### Calculated lattice parameter c, transverse speed of sound and density of crystals of space group I-4m2 that contain arsenic

The table lists the lattice parameter c, transverse speed of sound and density of 7 crystals of space group I-4m2 that contain arsenic, calculated with r2SCAN in GPAW.

```
crystal	c (Å)	transverse speed of sound (km/s)	density (g/cm³)
Al3As2P	16.83	3.8	3.27
Ga3SbAs2	17.44	2.8	5.37
AlIn2As3	17.87	2.6	5.05
In3As2P	18.08	2.4	5.29
Ga2InSb2As	18.43	2.4	5.54
Al2AgAsSe2	18.30	2.2	4.52
In2AgAsSe2	18.58	1.8	5.60
```

- In most pairs of crystals, the one with the higher transverse speed of sound has the smaller lattice parameter c.
- The trend fails for Ga2InSb2As against Al2AgAsSe2. With the higher transverse speed of sound (2.4 km/s against 2.2 km/s), Ga2InSb2As has the larger lattice parameter c (18.43 Å against 18.30 Å).
- Mean transverse speed of sound: 2.3 km/s for the 4 crystals that contain indium, 2.9 km/s for the rest.